Crystals of space group P4mm: calculated maximum zone-centre phonon frequency without LO shift and band gap

The table below summarises the maximum zone-centre phonon frequency without LO shift and band gap of 6 crystals of space group P4mm. All values were obtained from r2SCAN+rVV10 calculations performed in the unnamed code.

| crystal | max. phonon at Γ, no LO shift (cm⁻¹) | band gap (eV) |
|---|---|---|
| Ba3HfTi2O9 | 726.2 | 2.206 |
| HfTiPb2O6 | 789.2 | 2.847 |
| BaSnO2 | 356.6 | 1.137 |
| SrSnO2 | 415.3 | 1.379 |
| Ba2TiPbO6 | 730.7 | 1.523 |
| CaSnO2 | 492.0 | 1.988 |

A higher maximum zone-centre phonon frequency without LO shift is, for the most part, accompanied by a larger band gap. One exception is Ba2TiPbO6 relative to Ba3HfTi2O9. The maximum zone-centre phonon frequency without LO shift is 730.7 cm⁻¹ for Ba2TiPbO6 and 726.2 cm⁻¹ for Ba3HfTi2O9, but the band gap of Ba2TiPbO6, 1.523 eV, is smaller than the 2.206 eV of Ba3HfTi2O9. Along the series CaSnO2 1.988 eV, SrSnO2 1.379 eV, BaSnO2 1.137 eV, in which a single element is replaced by the one below it in its group, the band gap decreases at every step.